Table of maximum shift of a host atom and maximum gap near the Fermi level, nitrogen vacancies

Below are 6 nitrogen vacancies. For each, maximum shift of a host atom and maximum gap near the Fermi level were calculated with LDA, using the unnamed code.

```
crystal	crystal structure	defect	max. shift of a host atom (Å)	max. gap near the Fermi level (eV)
HfSi2GeSn2N8	Pm	N vacancy (site 5 of 8), cell of 27 atoms	0.28	0.528
Sc3AlN4	Cmmm	N vacancy (next to 1 Al and 5 Sc), cell of 31 atoms	0.12	0.295
Sc3InN4	Pmmm	N vacancy (site 2 of 3), cell of 31 atoms	0.14	0.257
Sc2InN3	P-3m1	N vacancy (next to 6 Sc), +3% biaxial strain in the (0001) plane, cell of 23 atoms	0.08	0.377
Si5GeN8	I-4	N vacancy (next to 1 Ge and 2 Si), cell of 27 atoms	0.35	1.395
Sc3Al3GaIn4BN12	P3	N vacancy (site 1 of 8), cell of 23 atoms	0.50	0.689
```

Sorted by maximum gap near the Fermi level, the crystals show a mostly rising maximum shift of a host atom. A crystal with a larger maximum gap near the Fermi level usually has a larger maximum shift of a host atom. Compare the N vacancy in Sc2InN3 and the N vacancy in Sc3InN4. For the N vacancy in Sc2InN3, the maximum gap near the Fermi level is 0.377 eV, for the N vacancy in Sc3InN4 it is 0.257 eV. So the maximum gap near the Fermi level of the N vacancy in Sc2InN3 is larger. But the maximum shift of a host atom of the N vacancy in Sc2InN3, 0.08 Å, is smaller than that of the N vacancy in Sc3InN4, 0.14 Å. The maximum shift of a host atom is largest for the N vacancy in Sc3Al3GaIn4BN12 (0.50 Å) and smallest for the N vacancy in Sc2InN3 (0.08 Å).